### Computed formation energy, volume per atom and maximum zone-centre phonon frequency without LO shift of selected crystals of space group F-43m that contain cobalt

Listed here are 13 crystals of space group F-43m that contain cobalt together with their formation energy, volume per atom and maximum zone-centre phonon frequency without LO shift, each obtained from a PET-OMat-S calculation in UPET 0.3.1.

```
crystal    formation energy (eV/atom)  volume per atom (Å³)  max. phonon at Γ, no LO shift (cm⁻¹)
TiCoNiRu                       -0.153                  12.9                                 228.5
ZnCo4NiS8                      -0.477                  15.3                                 397.0
AlCoNiRu                       -0.173                  12.3                                 329.8
AlCoCuIr                       -0.269                  12.7                                 317.8
TaCoNiRu                       -0.025                  13.6                                 180.4
AlCoAgIr                       -0.003                  14.2                                 260.8
CrGaFeCo                        0.073                  12.4                                 260.8
CrFeCoAg                        0.506                  14.0                                 218.9
FeCoAgPb                        0.532                  16.8                                 147.5
FeCoNiPb                        0.342                  14.3                                 180.5
TaCo4Mo                        -0.094                  12.3                                 371.3
TiCoPtMo                       -0.253                  14.2                                 230.1
TiInFeCo                       -0.170                  13.9                                 236.0
```

The maximum zone-centre phonon frequency without LO shift ranges from 147.5 cm⁻¹ for FeCoAgPb to 397.0 cm⁻¹ for ZnCo4NiS8. Crystals with a higher formation energy mostly have a lower maximum zone-centre phonon frequency without LO shift. For TaCo4Mo (formation energy -0.094 eV/atom, maximum zone-centre phonon frequency without LO shift 371.3 cm⁻¹) and TiCoPtMo (formation energy -0.253 eV/atom, maximum zone-centre phonon frequency without LO shift 230.1 cm⁻¹), the tendency fails: the higher formation energy belongs to TaCo4Mo, yet its maximum zone-centre phonon frequency without LO shift is higher. Averaged over the 5 crystals that contain iron, the maximum zone-centre phonon frequency without LO shift is 208.7 cm⁻¹, compared with 289.5 cm⁻¹ for the rest.